The density and mean nearest-neighbour distance given here for 20 crystals that contain tin were obtained by calculation, with PET-OMat-S as the method and UPET as the code. While the other values are calculated, the mean atomic mass is simply obtained from the chemical formula.

| crystal | structure | density (g/cm³) | mean atomic mass (u) | mean nearest-neighbour distance (Å) |
|---|---|---|---|---|
| Si7SnC4 | Cm | 3.61 | 30.3 | 2.0007 |
| Si7GeSn2C2 | Cm | 3.91 | 44.2 | 2.1440 |
| SiSn | Fmmm | 4.17 | 73.4 | 2.5373 |
| Si4SnC5 | I-4 | 4.22 | 29.1 | 1.9232 |
| MnCu2SnS4 | I-4 | 4.33 | 53.6 | 2.3444 |
| Si8GeSn6C | Cm | 4.37 | 63.8 | 2.3592 |
| Si3SnC4 | P-43m | 4.42 | 31.4 | 1.9511 |
| Si2Ge5Sn | P3m1 | 4.59 | 67.3 | 2.4711 |
| Si3Ge3Sn4 | Imm2 | 4.71 | 77.7 | 2.5742 |
| SiGe3Sn2 | Imm2 | 4.91 | 80.6 | 2.5574 |
| WSnO5 | Pmc2_1 | 5.19 | 54.6 | 1.8933 |
| ZnSn2Te2Se | P3m1 | 5.91 | 106.2 | 2.8569 |
| GeSnTe2 | Cm | 6.01 | 111.6 | 2.9037 |
| GeSnN2 | Ima2 | 6.33 | 54.8 | 1.9730 |
| ZnSn | Pbca | 6.35 | 92.0 | 2.7012 |
| Ba2NbSnO6 | P4/mmm | 6.51 | 58.2 | 2.2483 |
| NbSnH4 | R-3m | 6.54 | 35.9 | 2.0027 |
| SnPb2Se2S | I4mm | 7.01 | 120.5 | 2.9187 |
| Hf2SiSnO8 | Pm | 7.61 | 52.6 | 1.9612 |
| Ga2Au4Sn4BiSb | P-42m | 9.49 | 144.4 | 2.8640 |

As a broad tendency, the crystals with a higher mean atomic mass are also the ones with a larger mean nearest-neighbour distance, though not in every case. Not every pair fits the tendency. The mean atomic mass of WSnO5 (54.6 u) is higher than that of Si7SnC4 (30.3 u), but the mean nearest-neighbour distance of WSnO5, 1.8933 Å, is smaller than the 2.0007 Å found for Si7SnC4. Another case that does not follow the tendency involves GeSnN2 and Si7GeSn2C2. The mean atomic mass of GeSnN2 is higher (54.8 u against 44.2 u), but its mean nearest-neighbour distance of 1.9730 Å is smaller than that of Si7GeSn2C2, which is 2.1440 Å. Of the crystals in the table, SnPb2Se2S has the largest mean nearest-neighbour distance, at 2.9187 Å, and WSnO5 the smallest mean nearest-neighbour distance, at 1.8933 Å.